All entries are calculated values: the density of states at the Fermi level, formation energy and Fermi velocity of 7 crystals of space group Imm2, computed with PBEsol using VASP.

| crystal | DOS at the Fermi level (states/eV per atom) | formation energy (eV/atom) | mean Fermi velocity (×10⁵ m/s) |
|---|---|---|---|
| VZnNi | 0.84 | -0.0744 | 2.3 |
| VNiAg | 0.74 | 0.1429 | 3.1 |
| VNiAu | 0.74 | -0.1200 | 3.2 |
| VNiCu | 0.69 | -0.0937 | 3.5 |
| Nb2TeC | 0.34 | -0.0650 | 4.3 |
| Nb2SeC | 0.22 | -0.4820 | 3.7 |
| Nb2CS | 0.21 | -0.7750 | 3.3 |

Nb2TeC and VZnNi mark the two ends of the Fermi velocity range, at 4.3 ×10⁵ m/s and 2.3 ×10⁵ m/s respectively. Fermi velocity and density of states at the Fermi level are negatively correlated in this set: crystals whose Fermi velocity is higher mostly have a lower density of states at the Fermi level. One exception concerns Nb2TeC and Nb2CS. The Fermi velocity is higher for Nb2TeC (4.3 ×10⁵ m/s) than for Nb2CS (3.3 ×10⁵ m/s), whereas the density of states at the Fermi level is higher for Nb2TeC (0.34 states/eV per atom) than for Nb2CS (0.21 states/eV per atom). The mean Fermi velocity is 3.8 ×10⁵ m/s for the 3 crystals that contain niobium and 3.0 ×10⁵ m/s for all other crystals in the table.